Computed elastic constant C33 and band gap of crystals of space group R-3c

In this experiment 9 crystals of space group R-3c were calculated with r2SCAN in the unnamed plane-wave code, and their elastic constant C33 and band gap are set out below.

```
crystal   C33 (GPa)  band gap (eV)
In2S3        121.25           1.01
Ga2S3        169.80           1.06
Ni2CuSn3     175.27           0.00
In2O3        226.72           1.80
Sc2O3        265.39           4.75
Rh2O3        317.76           0.98
AlInO3       324.07           2.80
AlBO3        354.07           6.86
Al2O3        504.75           7.14
```

Al2O3 shows the highest elastic constant C33 in the table (504.75 GPa), In2S3 the lowest (121.25 GPa). On the whole, the elastic constant C33 is higher where the band gap is larger. An exception is In2S3: its band gap is larger than that of Ni2CuSn3 (1.01 eV against 0.00 eV), yet its elastic constant C33 is lower (121.25 GPa against 175.27 GPa).